Calculated ionisation energy, electron affinity and band gap for films with (11-20) faces that contain germanium

The table lists the ionisation energy, electron affinity and band gap of 10 films with (11-20) faces that contain germanium, calculated with LDA in VASP. Geometries come from a prior relaxation with PBE.

```
crystal         crystal structure              film  ionisation energy (eV)  electron affinity (eV)  band gap (eV)
Ge(11-20)                     R-3  12.5 Å, H-capped                    4.50                   4.291          0.211
GePb3C2(11-20)               P3m1             4.0 Å                    4.90                   4.422          0.482
Ge2Sn(11-20)                P-3m1   8.6 Å, H-capped                    4.62                   4.123          0.495
Ge3Sn(11-20)                  R3m   8.5 Å, H-capped                    4.63                   4.075          0.551
GeSn3(11-20)                 P3m1   9.1 Å, H-capped                    4.85                   4.292          0.556
GeTe(11-20)                   R3m            16.9 Å                    5.02                   4.386          0.635
SiGe(11-20)                 P-3m1  11.9 Å, H-capped                    4.59                   3.765          0.821
SiGe2Sn(11-20)                R3m   8.4 Å, H-capped                    4.70                   3.857          0.842
Si2Ge(11-20)                 P3m1   3.9 Å, H-capped                    5.20                   3.161          2.039
Si2GeSn(11-20)               P3m1   4.1 Å, H-capped                    5.60                   2.979          2.618
```

- Ranked by band gap, the crystals largely fall in the reverse order in electron affinity, but the match is not exact.
- One exception is GeTe(11-20) compared with Ge2Sn(11-20). Its band gap of 0.635 eV exceeds the 0.495 eV of Ge2Sn(11-20), while its electron affinity of 4.386 eV is larger than the 4.123 eV of Ge2Sn(11-20).
- A mean electron affinity of 3.441 eV is found for the 4 crystals that contain silicon. The other crystals average 4.265 eV.
- At 4.422 eV, the electron affinity of GePb3C2(11-20) is the largest in the set. The electron affinity of Si2GeSn(11-20), 2.979 eV, is the smallest.